Collected below are the Fermi velocity and maximum atomic spin moment of 13 crystals of space group P-3m1, obtained from PBEsol calculations carried out with VASP.

| crystal | mean Fermi velocity (×10⁵ m/s) | max. spin moment of an atom (μB) |
|---|---|---|
| VMnP2 | 2.54 | 1.42 |
| Fe2Pd | 2.70 | 2.72 |
| CrFeSb2 | 3.08 | 2.62 |
| NiAg | 2.60 | 0.57 |
| Ni2Pd | 2.57 | 0.74 |
| FePd | 2.94 | 2.80 |
| NbMnP2 | 3.30 | 1.82 |
| KPrH2 | 0.99 | 2.14 |
| NiPt | 2.31 | 0.80 |
| KErH2 | 0.96 | 2.47 |
| ZrVN2 | 3.11 | 0.21 |
| VCrAs2 | 2.52 | 2.42 |
| NiIr | 2.75 | 0.05 |

No clear relation between maximum atomic spin moment and Fermi velocity emerges from this table. Of the crystals listed, 4 contain nickel. Their mean maximum atomic spin moment is 0.54 μB, against 2.07 μB for the remainder.